## Minimum direct gaps calculated for crystals that contain zirconium

For 9 crystals that contain zirconium, the minimum direct gaps are given in the following table. The values were obtained from calculations with G0W0@r2SCAN in VASP. The crystal structures used here had been relaxed beforehand with a different method, HSE06. Unlike the other values, the mean atomic mass is not a calculated result. It is taken from the formula.

```
crystal           minimum direct gap (eV)  mean atomic mass (u)
BaZrAl2O6 (R32)                     4.925                 37.85
ZrTiO4 (I-4m2)                      4.215                 33.85
Ca2ZrO4 (I4/mmm)                    5.520                 33.63
ZrSnPb2O6 (Pmm2)                    3.842                 72.03
Li8ZrSnO8 (Amm2)                    5.877                 21.86
ZrO2 (P2_1/c)                       5.358                 41.07
Zr3TiO8 (I-42m)                     5.431                 37.46
ZrAl2PbO6 (R32)                     4.724                 44.84
SrZrAl2O6 (R32)                     5.434                 32.88
```

A higher mean atomic mass mostly goes with a smaller minimum direct gap in this table, but not in every case. An exception to this tendency is formed by ZrO2 and ZrTiO4. The mean atomic mass of ZrO2 is higher (41.07 u against 33.85 u), yet its minimum direct gap (5.358 eV) is larger than that of ZrTiO4 (4.215 eV).